Results for crystals of space group P-3m1: density of states near the Fermi level and volume per atom

Listed here are the density of states near the Fermi level and volume per atom of 6 crystals of space group P-3m1, as obtained from PBE calculations run in VASP.

```
crystal   DOS within 0.2 eV of the Fermi level (states/eV per atom)  volume per atom (Å³)
PtRu4                                                          0.99                14.155
Al5CoAg2                                                       0.44                15.680
TiMo3N4                                                        0.44                10.010
TiCrAlC                                                        0.48                12.465
Mg3TeO2                                                        0.20                14.719
VCuS2                                                          0.97                15.214
```

In this table, the volume per atom and the density of states near the Fermi level show no clear relation. The volume per atom ranges from 10.010 Å³ for TiMo3N4 to 15.680 Å³ for Al5CoAg2.